### Table of mean nearest-neighbour distance and density for crystals of space group Pnma that contain selenium

This table holds the mean nearest-neighbour distance and density that I calculated for 14 crystals of space group Pnma that contain selenium. The calculations were done with PET-OMAD-S in UPET 0.3.1. The column with the mean atomic mass comes from the formulas, not from the calculations.

```
crystal,mean atomic mass (u),mean nearest-neighbour distance (Å),density (g/cm³)
GeSe,76,2.58,5.773
BiSeI,138,2.90,7.179
BaZrSe3,93,2.76,5.813
Ga2Se3,75,2.41,5.081
BiSeCl,108,2.81,6.440
K2Se3,63,2.76,3.611
Sc2Se3,65,2.73,5.323
Bi2Se3,131,2.80,7.924
TlAgSe,130,2.82,9.253
In2Se3,93,2.59,5.482
SnSe,99,2.76,6.405
CdSeO3,48,1.84,5.903
Sc2PbSe4,88,2.73,6.099
TiSe,63,2.51,6.257
```

- Of all the crystals, TlAgSe has the highest density, at 9.253 g/cm³, and K2Se3 has the lowest, at 3.611 g/cm³.
- Sorting by density shows a tendency: the crystals with a higher density mostly have a higher mean atomic mass.
- An exception is TiSe: its density (6.257 g/cm³) is higher than that of In2Se3 (5.482 g/cm³), yet its mean atomic mass (63 u) is lower than that of In2Se3 (93 u).
- The volume per atom of In2Se3 is 28.3 Å³, that of TiSe is 16.8 Å³. Because density is mean atomic mass divided by this volume, the roomier packing of In2Se3 makes it the less dense crystal, even though its atoms are heavier.
- Another exception concerns CdSeO3 and Ga2Se3: CdSeO3 has the higher density (5.903 g/cm³ against 5.081 g/cm³), yet its mean atomic mass is lower than that of Ga2Se3 (48 u against 75 u).
- Why is Ga2Se3 less dense than CdSeO3 when its atoms are heavier? They take up more room, 24.6 Å³ per atom compared with 13.5 Å³, and density is mean atomic mass over volume per atom.
- The 3 crystals that contain bismuth have a mean density of 7.181 g/cm³. The others have a mean of 5.909 g/cm³.
- With densities of 5.813 g/cm³ and 5.903 g/cm³, BaZrSe3 and CdSeO3 are nearly alike in this respect, but not in mean atomic mass, which is 93 u and 48 u.